Values of band gap, effective electron mass and volume per atom for crystals of four elements

In the following table, 9 crystals of four elements are compared by their band gap, effective electron mass and volume per atom, as calculated with PBEsol in VASP. The chemical formula fixes the mean atomic mass, so this quantity requires no calculation.

| crystal | structure | band gap (eV) | mean atomic mass (u) | electron mass (mₑ) | volume per atom (Å³) |
|---|---|---|---|---|---|
| Zn4TeSe2S | Cm | 0.776 | 72 | 0.11 | 22.9 |
| ScAl6GaN8 | Pm | 3.607 | 24 | 0.30 | 11.0 |
| BaSn2PbO6 | Imm2 | 1.363 | 68 | 0.52 | 13.9 |
| Cs2Ga2Br3Cl3 | Fmm2 | 0.832 | 75 | 0.28 | 30.1 |
| Mg2AlAgS4 | Aem2 | 1.570 | 39 | 0.23 | 21.7 |
| Sc2GaInO6 | P-6m2 | 2.335 | 37 | 0.39 | 12.0 |
| CaGaTlN2 | Cm | 0.583 | 68 | 0.12 | 14.7 |
| Li2H2SeO5 | P2_1 | 4.150 | 17 | 0.75 | 11.2 |
| CdMoSiO6 | P312 | 1.798 | 37 | 1.12 | 11.2 |

In most cases, a crystal with a larger band gap than another has the lower mean atomic mass of the two. Against this tendency, the mean atomic mass of Cs2Ga2Br3Cl3 is higher than that of CaGaTlN2, 75 u as opposed to 68 u, even though Cs2Ga2Br3Cl3 has the larger band gap of the two (0.832 eV as opposed to 0.583 eV). Of the crystals listed, Li2H2SeO5 has the largest band gap, at 4.150 eV, and CaGaTlN2 has the smallest, at 0.583 eV. With PBEsol, calculated band gaps tend to fall below the measured values.